## Calculated elastic constant C13 and lattice parameter a for crystals of space group R3c that contain oxygen

Computed values of the elastic constant C13 and lattice parameter a are given for 8 crystals of space group R3c that contain oxygen. We used PBE within the unnamed code.

| crystal | C13 (GPa) | a (Å) |
|---|---|---|
| LiNbO3 | 58.7 | 5.19 |
| RuBiO3 | 97.2 | 5.79 |
| ScInO3 | 105.3 | 5.46 |
| NaNbO3 | 55.9 | 5.55 |
| ScAlO3 | 89.8 | 5.11 |
| AlInO3 | 81.4 | 5.20 |
| LuGaO3 | 73.6 | 5.39 |
| LiTaO3 | 74.7 | 5.19 |

Among these crystals, the lattice parameter a is largest for RuBiO3 (5.79 Å). It is smallest for ScAlO3 (5.11 Å). We find no clear trend between the elastic constant C13 and the lattice parameter a.